Films that contain nitrogen: surface energy and ionisation energy

The table below lists the surface energy and ionisation energy of 17 films that contain nitrogen, as calculated with PBE in Quantum ESPRESSO 7.5.

| crystal | crystal structure | film | surface energy (J/m²) | ionisation energy (eV) |
|---|---|---|---|---|
| Mg3PN(100) | Pnma | 5.9 Å | 0.944 | 3.97 |
| ScAlN2(11-20) | P3m1 | 8.4 Å | 1.404 | 4.27 |
| CdGeN2(11-20) | R3m | 8.4 Å | 0.536 | 5.20 |
| CaCN2(11-20) | R-3m | 5.6 Å | 0.656 | 4.15 |
| GeSnN2(010) | Ima2 | 11.7 Å | 0.971 | 4.45 |
| ScGaN2(11-20) | P3m1 | 6.7 Å | 1.327 | 4.51 |
| Sc2GaN3(010) | Immm | 6.8 Å | 0.967 | 4.08 |
| Al2GaAsN2(100) | P2_1 | 10.3 Å | 0.790 | 5.37 |
| ZnCdBrN(11-20) | R3m | 3.5 Å | 0.246 | 4.53 |
| Li2SnN2(10-11) | P-3m1 | 7.6 Å | 0.716 | 3.88 |
| SiGeN2O(100) | P2_1 | 4.8 Å | 1.555 | 6.87 |
| InN(10-10) | wurtzite | 12.4 Å | 1.186 | 5.14 |
| MgSnN2(11-20) | P-6m2 | 3.7 Å | 0.979 | 4.78 |
| Sc5AlN6(100) | C2/m | 14.1 Å | 2.588 | 3.17 |
| LiNO2(110) | Imm2 | 13.9 Å | 0.068 | 6.25 |
| ScInN2(11-20) | R-3m | 6.5 Å | 1.835 | 4.28 |
| Al4N3F3(100) | C2 | 12.3 Å | 1.685 | 4.74 |

Knowing the ionisation energy of a crystal in this table does not allow a reliable estimate of its surface energy. Averaged over the 3 crystals that contain germanium, the ionisation energy is 5.51 eV. For the remaining crystals the mean is 4.51 eV.